For 8 crystals that contain zirconium, the transverse speed of sound, mean nearest-neighbour distance, shear modulus and bulk modulus were calculated with PET-OMAD-S in UPET 0.3.1 and are given in the table.

```
crystal     structure  transverse speed of sound (km/s)  mean nearest-neighbour distance (Å)  shear modulus (GPa)  bulk modulus (GPa)
LiZr4CuSb6      I-42m                              2.38                               2.8570                   42                89.4
Zr3Hf            Imm2                              2.01                               3.1239                   34                91.3
Zr5Al2C3         R-3m                              3.85                               2.4226                   84               123.8
Zr4P3N          Pm-3m                              3.43                               2.5460                   70               148.0
ZrHf2TiN4        P2/m                              3.75                               2.2121                  147               237.0
Zr3Hf4N7         R-3m                              3.62                               2.2415                  146               254.5
Zr2TaNbN4      P2_1/m                              3.94                               2.2036                  149               266.4
ZrTa3C4          C2/m                              3.53                               2.2212                  156               283.7
```

A mean nearest-neighbour distance of 3.1239 Å is calculated for Zr3Hf, the largest value in the table. The smallest, 2.2036 Å, belongs to Zr2TaNbN4. The mean nearest-neighbour distance mostly decreases as the shear modulus increases. An exception is ZrTa3C4: its shear modulus is higher than that of ZrHf2TiN4 (156 GPa against 147 GPa), yet its mean nearest-neighbour distance is larger (2.2212 Å against 2.2121 Å).